Computed Poisson's ratio, Debye temperature and mean nearest-neighbour distance for a set of crystals of two elements

I calculated the Poisson's ratio, Debye temperature and mean nearest-neighbour distance of 12 crystals of two elements with EAM, using LAMMPS 22 Jul 2025, and the values are collected below.

```
crystal,structure,Poisson's ratio,elastic Debye temperature (K),mean nearest-neighbour distance (Å)
AlPb3,Cu3Au type,0.384,131.41,3.383
FeCu3,Cu3Au type,0.359,318.64,2.565
FePt3,Cu3Au type,0.370,282.58,2.700
Ta3Mo5,Im-3m,0.318,360.17,2.772
FeNi2,P-6m2,0.330,376.25,2.500
Ag3Pb,Cu3Au type,0.396,156.17,3.062
Ti3Ag5,Amm2,0.370,259.17,2.876
TaPt5,C2/m,0.427,176.03,2.767
Al7Ag,Cmmm,0.364,350.21,2.861
TaW,CsCl type,0.314,311.05,2.793
Ni7Pd,Fm-3m,0.313,419.47,2.532
Pd2Pt7,P-31m,0.394,247.78,2.753
```

Crystals with a larger mean nearest-neighbour distance mostly have a lower Debye temperature. An exception to this tendency: Al7Ag has a mean nearest-neighbour distance of 2.861 Å, above the 2.753 Å of Pd2Pt7, but its Debye temperature (350.21 K) is higher than that of Pd2Pt7 (247.78 K).